Below are lattice parameter a and density of 6 crystals with the fluorite structure that contain oxygen, calculated with PET-OMAD-S using UPET 0.3.1. Only the mean atomic mass is not a calculated value. It follows from the formula.

| crystal | a (Å) | mean atomic mass (u) | density (g/cm³) |
|---|---|---|---|
| ZrO2 | 5.0615 | 41.07 | 6.31 |
| SnO2 | 5.0842 | 50.24 | 7.62 |
| HfO2 | 5.0262 | 70.16 | 11.01 |
| GeO2 | 4.7686 | 34.88 | 6.41 |
| TiO2 | 4.7774 | 26.62 | 4.87 |
| SiO2 | 4.5461 | 20.03 | 4.25 |

At 11.01 g/cm³, the density of HfO2 is the highest here. The density of SiO2, 4.25 g/cm³, is the lowest. A higher density usually goes with a higher mean atomic mass. GeO2 and ZrO2 go against this: GeO2 has the higher density (6.41 g/cm³ vs 6.31 g/cm³), yet its mean atomic mass is lower (34.88 u vs 41.07 u). TiO2 4.87 g/cm³, ZrO2 6.31 g/cm³, HfO2 11.01 g/cm³: the density increases at each step down the group.